For 10 titanium vacancies, the outward shift of the neighbours, defect formation energy, maximum shift of a host atom and density of states near the Fermi level given here were computed at the r2SCAN level using the unnamed plane-wave code.

```
crystal,crystal structure,defect,mean outward shift of neighbours (Å),defect formation energy (eV),max. shift of a host atom (Å),DOS within 0.4 eV of the Fermi level (states/eV per atom)
ZrHf2TiC2N2,P4/mmm,"Ti vacancy, cell of 31 atoms",0.1,4.15,0.163,0.189
ZrTiSi4,Amm2,"Ti vacancy, cell of 29 atoms",-0.1,3.03,0.144,0.236
TiTaCN,R3m,"Ti vacancy, cell of 27 atoms",0.1,3.83,0.143,0.246
HfTi2CN2,I4/mmm,"Ti vacancy, cell of 29 atoms",0.1,3.62,0.171,0.270
HfTi4N5,R-3m,"Ti vacancy (site 1 of 2), cell of 39 atoms",0.1,3.50,0.093,0.372
ZrTiSi2,Pmc2_1,"Ti vacancy, cell of 31 atoms",0.0,3.48,0.061,0.416
ZrTi3Si4,Pm,"Ti vacancy (site 3 of 3), cell of 31 atoms",0.0,3.57,0.083,0.441
TiReSi,P-62m,"Ti vacancy, cell of 26 atoms",0.0,4.80,0.150,0.465
TiW,P2_1/m,"Ti vacancy, cell of 31 atoms",0.0,3.09,0.257,1.145
TiNi5,F-43m,"Ti vacancy, cell of 23 atoms",0.0,3.93,0.066,1.304
```

The densities of states near the Fermi level and maximum shifts of a host atom listed here do not follow each other in any evident way. The maximum shift of a host atom is largest for the Ti vacancy in TiW and smallest for the Ti vacancy in ZrTiSi2, with values of 0.257 Å and 0.061 Å respectively.